# Calculated ionisation energy and energy above the bulk of sheets that contain bromine

This table gives the ionisation energy and energy above the bulk of 6 sheets that contain bromine. The figures were calculated, using r2SCAN+rVV10 within the unnamed code.

| crystal | form | ionisation energy (eV) | energy above the bulk (J/m²) |
|---|---|---|---|
| CrSBr | 2 layers | 6.41 | 0.25 |
| LiBiBr2Cl2 | 3 layers | 7.01 | 0.24 |
| MoTe4Br | single layer | 5.31 | 0.30 |
| NiBr2 | 3 layers | 6.59 | 0.24 |
| HfBrN | 2 layers | 6.39 | 0.24 |
| GeSnI2Br2 | single layer | 5.97 | 0.19 |

Knowing the energy above the bulk of a crystal here tells us little about its ionisation energy. The energy above the bulk ranges from 0.19 J/m² for GeSnI2Br2 up to 0.30 J/m² for MoTe4Br.